### Crystals that contain indium: density and mean nearest-neighbour distance

This table contains density and mean nearest-neighbour distance of 10 crystals that contain indium. The values come from LDA calculations run in the unnamed code. The mean atomic mass follows directly from the composition and is not a calculation result.

| crystal | mean atomic mass (u) | density (g/cm³) | mean nearest-neighbour distance (Å) |
|---|---|---|---|
| AlInO3 (R3c) | 38.0 | 6.36 | 1.916 |
| InAs (zinc blende) | 94.9 | 5.75 | 2.610 |
| AlInO3 (cubic perovskite) | 38.0 | 6.54 | 1.970 |
| Sc2AlInN4 (Pmmm) | 36.0 | 5.64 | 2.133 |
| In2CdSnO6 (P-6m2) | 55.7 | 6.97 | 2.056 |
| InSb (zinc blende) | 118.3 | 5.86 | 2.793 |
| GaInTeSe2 (R3m) | 94.0 | 6.54 | 2.689 |
| Al3InN4 (Pmmm) | 31.5 | 5.66 | 2.033 |
| Al3InAs4 (P-43m) | 61.9 | 4.39 | 2.463 |
| Ga2In2P3F3 (R3) | 51.9 | 4.37 | 2.217 |

- In2CdSnO6 has the highest density, at 6.97 g/cm³. Ga2In2P3F3 has the lowest, at 4.37 g/cm³.
- Sorting the entries by density does not produce any clear trend in mean nearest-neighbour distance.
- Similar density does not imply similar mean nearest-neighbour distance: InAs (5.75 g/cm³, 2.610 Å) and Al3InN4 (5.66 g/cm³, 2.033 Å) are an example.
- Mean density: 6.62 g/cm³ for the 3 crystals that contain oxygen, 5.46 g/cm³ for the remaining ones.